Calculated elastic constant C33, elastic constant C11 and elastic constant C12 for crystals of three elements

UPET was used to calculate elastic constant C33, elastic constant C11 and elastic constant C12 at the PET-OMat-S level for 10 crystals of three elements, and the table reports the values obtained.

```
crystal             C33 (GPa)  C11 (GPa)  C12 (GPa)
Zn6GaBi (R-3m)          51.80       64.4      45.07
Mg2HgAs2 (P3m1)         81.07       81.8      50.20
Fe4CoPt5 (P4/mmm)      272.24      445.0      45.61
Hg2TeS (P-4m2)          50.10       67.2      22.49
GaFeMo (I4mm)          245.01      287.7     116.32
Mn3FeCo12 (P4/mmm)     251.48      266.5     101.11
TaAl4Co (R-3m)         165.06       77.4     110.89
Ni3RuSn4 (R3)          163.75      155.0      97.33
GaAgSe2 (P-4m2)         73.94       76.9      26.36
Co3Ni4Cu (P4mm)        249.98      333.6      73.62
```

The highest elastic constant C33 in the table belongs to Fe4CoPt5 (272.24 GPa), the lowest to Hg2TeS (50.10 GPa). The data show a tendency for a higher elastic constant C33 to go with a higher elastic constant C11. Zn6GaBi and Hg2TeS deviate from this tendency. Zn6GaBi has the higher elastic constant C33 of the two (51.80 GPa against 50.10 GPa), yet its elastic constant C11 is lower than that of Hg2TeS (64.4 GPa against 67.2 GPa). The 3 crystals that contain iron have a mean elastic constant C33 of 256.24 GPa. The others have a mean of 119.39 GPa.